Surface energy, mean nearest-neighbour distance and density of states near the Fermi level of films with (100) faces

The table lists the surface energy, mean nearest-neighbour distance and density of states near the Fermi level of 10 films with (100) faces. All values were calculated with r2SCAN in VASP.

<table>
<tr><th>crystal</th><th>crystal structure</th><th>film</th><th>surface energy (J/m²)</th><th>mean nearest-neighbour distance (Å)</th><th>DOS within 0.2 eV of the Fermi level (states/eV per atom)</th></tr>
<tr><td>Pd8Mo(100)</td><td>I4/mmm</td><td>8.2 Å</td><td>1.887</td><td>2.6765</td><td>1.154</td></tr>
<tr><td>TaW(100)</td><td>Cmmm</td><td>4.8 Å</td><td>3.639</td><td>2.6424</td><td>1.048</td></tr>
<tr><td>RuMo(100)</td><td>C2</td><td>10.5 Å</td><td>2.841</td><td>2.5648</td><td>0.992</td></tr>
<tr><td>TiW3(100)</td><td>C2/m</td><td>13.4 Å</td><td>3.173</td><td>2.6884</td><td>0.849</td></tr>
<tr><td>GaRu3(100)</td><td>I4/mmm</td><td>3.7 Å</td><td>2.254</td><td>2.4923</td><td>0.768</td></tr>
<tr><td>Cd3Os4Si3(100)</td><td>C2/m</td><td>7.0 Å</td><td>1.379</td><td>2.5148</td><td>0.750</td></tr>
<tr><td>LaNi2Ge2(100)</td><td>I4/mmm</td><td>6.2 Å</td><td>1.411</td><td>2.4700</td><td>0.555</td></tr>
<tr><td>Zr2HfTi3N6(100)</td><td>C2/m</td><td>4.7 Å</td><td>2.815</td><td>2.0952</td><td>0.531</td></tr>
<tr><td>CaN2(100)</td><td>I4/mmm</td><td>7.1 Å</td><td>0.720</td><td>1.6228</td><td>0.473</td></tr>
<tr><td>HfTiN2(100)</td><td>C2/m</td><td>9.3 Å</td><td>2.817</td><td>2.0821</td><td>0.394</td></tr>
</table>

The mean nearest-neighbour distance ranges from 1.6228 Å for CaN2(100) to 2.6884 Å for TiW3(100). There is a tendency for the density of states near the Fermi level to increase with the mean nearest-neighbour distance. An exception is TiW3(100). Its mean nearest-neighbour distance is larger than that of TaW(100) (2.6884 Å against 2.6424 Å), but its density of states near the Fermi level is lower: 0.849 states/eV per atom against 1.048 states/eV per atom. The mean nearest-neighbour distance of Pd8Mo(100) (2.6765 Å) is close to that of TiW3(100) (2.6884 Å). The density of states near the Fermi level, however, is 1.154 states/eV per atom for Pd8Mo(100) and 0.849 states/eV per atom for TiW3(100).